For 8 crystals that contain oxygen, the degree of spin polarisation near the Fermi level and net spin moment per atom were calculated with PBEsol, using SIESTA 5.4.2. The results are given in the table below. Structural relaxation was done in advance with PBE, and these calculations start from the relaxed structures. The mean atomic mass is taken from the formula of each crystal and was not calculated.

```
crystal,mean atomic mass (u),degree of spin polarisation (%),net moment per atom (μB)
MgTi2O4 (I4/mmm),26.3,95,0.285
TiVO4 (Cmmm),27.1,100,0.167
LaTiAl2O6 (P-3m1),33.7,97,0.100
ZrTiNbO6 (P3m1),36.4,97,0.107
Sr2TiRuO6 (I4/m),42.0,51,0.199
GaInCuO4 (R3m),44.6,84,0.144
Sr2MgReO6 (Fm-3m),48.2,58,0.087
FeSnBi2O6 (Cm),68.9,80,0.408
```

At the upper end of the degree of spin polarisation near the Fermi level values is TiVO4, with 100 %. At the lower end is Sr2TiRuO6, with 51 %. In most cases, a higher mean atomic mass goes together with a lower degree of spin polarisation near the Fermi level. One exception: FeSnBi2O6 has a higher mean atomic mass than Sr2TiRuO6 (68.9 u against 42.0 u), while the degree of spin polarisation near the Fermi level of FeSnBi2O6 is higher (80 % against 51 %).